The table gives calculated values of the formation energy and maximum zone-centre phonon frequency without LO shift for 9 crystals that contain oxygen. The calculations were done in the unnamed plane-wave code with PBE.

\begin{tabular}{lrrr}
\hline
crystal & structure & formation energy (eV/atom) & max. phonon at Γ, no LO shift (cm⁻¹) \\
\hline
CuO & P4\_2/mmc & -0.5706 & 516.73 \\
CaLaAgTeO6 & F-43m & -1.6590 & 653.32 \\
Sr2TaBiO6 & P4/mmm & -2.2828 & 740.14 \\
CaZr2SnO6 & P4/mmm & -2.7145 & 758.53 \\
BaHfTiSnO6 & F-43m & -2.7376 & 780.88 \\
La2YAlO6 & P4/mmm & -3.0558 & 809.38 \\
HfSi2SnO8 & Cmmm & -2.3952 & 824.40 \\
LuVO4 & I4\_1/amd & -2.9864 & 882.99 \\
KLiTa2O6 & R32 & -2.6135 & 903.05 \\
\hline
\end{tabular}

The highest maximum zone-centre phonon frequency without LO shift is found for KLiTa2O6 and the lowest for CuO, with values of 903.05 cm⁻¹ and 516.73 cm⁻¹. When the crystals are compared, those with a higher formation energy usually show a lower maximum zone-centre phonon frequency without LO shift, though there may be exceptions. KLiTa2O6 and La2YAlO6 go against this tendency. KLiTa2O6 has the higher formation energy of the two (-2.6135 eV/atom against -3.0558 eV/atom), but its maximum zone-centre phonon frequency without LO shift (903.05 cm⁻¹) is higher than that of La2YAlO6 (809.38 cm⁻¹).